### Point defects in crystals that contain selenium: distance to the site's neighbours, maximum gap near the Fermi level and change in volume per atom

The table below lists the calculated distance to the site's neighbours, maximum gap near the Fermi level and change in volume per atom of 7 point defects in crystals that contain selenium. All values were obtained with rev-vdW-DF2 in CP2K 2026.2.

```
crystal	crystal structure	defect	mean distance to neighbours (Å)	max. gap near the Fermi level (eV)	change in volume (%)
SiSe2	Ibam	10% Sn	2.59	1.18	1.977
W4SeS7	Pm	7.14% P	2.43	0.70	-0.802
Se	P3_121	S-doped, cell of 27 atoms	2.30	0.58	-0.347
Hf2Se3S	Pm	Te-doped, cell of 24 atoms	2.89	0.39	1.955
Sn3Se4S2	Cm	I-doped, cell of 27 atoms	3.12	0.38	3.582
InSe	R3m	Lu-doped, cell of 28 atoms	2.76	0.35	1.066
HfSeS	P-3m1	Sb-doped, cell of 24 atoms	2.76	0.22	2.050
```

At the upper end of the change in volume per atom column stands I-doped Sn3Se4S2 with 3.582 %. At the lower end stands W4SeS7 with 7.14% P with -0.802 %. When the crystals are compared pairwise, the one with the larger change in volume per atom mostly has the larger distance to the site's neighbours too. Against this trend, SiSe2 with 10% Sn has a larger change in volume per atom than Lu-doped InSe (1.977 % versus 1.066 %), and still the distance to the site's neighbours of SiSe2 with 10% Sn is smaller: 2.59 Å against 2.76 Å.